## Computed volume per atom, minimum direct gap and density for crystals that contain niobium

This table brings together 6 crystals that contain niobium and their volume per atom, minimum direct gap and density. The numbers come from PBE+D3(BJ) calculations run in VASP.

| crystal | volume per atom (Å³) | minimum direct gap (eV) | density (g/cm³) |
|---|---|---|---|
| NbBiBr8 (C2/m) | 32.1 | 0.42 | 4.86 |
| NbSbCl8 (Cmmm) | 26.9 | 0.84 | 3.08 |
| KNbCl6 (F-43m) | 29.5 | 2.07 | 2.43 |
| Nb2PbSb2O9 (I4/mmm) | 13.1 | 2.16 | 7.06 |
| Nb2O5 (Cmcm) | 14.1 | 2.78 | 4.48 |
| Nb2O5 (Pmmn) | 14.1 | 2.95 | 4.48 |

The volume per atom and the minimum direct gap mostly pull in opposite directions here: a larger volume per atom usually comes with a smaller minimum direct gap. Nb2O5 (Pmmn) goes against this: its volume per atom is larger than that of Nb2PbSb2O9 (14.1 Å³ against 13.1 Å³), yet its minimum direct gap is larger (2.95 eV against 2.16 eV). Looking down the volume per atom column, the largest value belongs to NbBiBr8 (32.1 Å³) and the smallest to Nb2PbSb2O9 (13.1 Å³).